Calculations with PBE in Elk gave the Fermi velocity and density of states near the Fermi level of 7 crystals of space group P2/m, which the table reports. The geometries had been relaxed with PBEsol before the present calculations.

```
crystal  mean Fermi velocity (×10⁵ m/s)  DOS within 0.2 eV of the Fermi level (states/eV per atom)
TaMo3                               7.2                                                      0.441
NbMo3                               7.0                                                      0.495
WMo3                                7.2                                                      0.568
NiMo3                               3.5                                                      0.893
NiIrRu2                             3.9                                                      1.219
ScNb3                               3.1                                                      1.326
Mn2CoNi                             2.0                                                      1.513
```

Ordering the crystals by Fermi velocity shows that the density of states near the Fermi level is generally lower where the Fermi velocity is higher. The tendency does not hold for WMo3 compared with NbMo3. Although the Fermi velocity of WMo3 is higher, at 7.2 ×10⁵ m/s against 7.0 ×10⁵ m/s, its density of states near the Fermi level of 0.568 states/eV per atom is higher than the 0.495 states/eV per atom of NbMo3. The density of states near the Fermi level is highest for Mn2CoNi, at 1.513 states/eV per atom, and lowest for TaMo3, at 0.441 states/eV per atom.